# Summary of Debye temperature and longitudinal speed of sound in crystals that contain copper

This table covers 15 crystals that contain copper. Their Debye temperature and longitudinal speed of sound were calculated in UPET 0.3.1 at the PET-OMAD-S level.

```
crystal        structure  elastic Debye temperature (K)  longitudinal speed of sound (km/s)
CuScO2          P6_3/mmc                         371.44                                 6.3
ZrZnCu2          Heusler                         281.08                                 4.6
CuAgHgSiSe4          I-4                         206.31                                 3.7
Al2CuPt             P2/m                         347.34                                 4.8
HfCu           CsCl type                         212.72                                 3.7
SrCuP           P6_3/mmc                         375.09                                 5.1
Ga2CuPSe2          I-4m2                         306.54                                 4.7
Sc2CuAgS4          I-42m                         219.56                                 4.8
CuBr         zinc blende                         164.93                                 3.5
Cu2AgPd           P4/mmm                         302.53                                 4.5
AlCuAg              C2/m                         320.80                                 4.7
CuAu5Sn6             R-3                         179.84                                 3.3
TaCu3Se4           P-43m                         214.43                                 3.1
TaCu              P4/mmm                         293.08                                 4.3
Cu5PdSn6           P-3m1                         254.30                                 4.0
```

Looking across the table, longitudinal speed of sound and Debye temperature mostly move together, a higher longitudinal speed of sound usually meaning a higher Debye temperature. Despite a longitudinal speed of sound of 4.8 km/s, higher than the 4.5 km/s of Cu2AgPd, Sc2CuAgS4 has a Debye temperature of 219.56 K, which is lower than the 302.53 K of Cu2AgPd.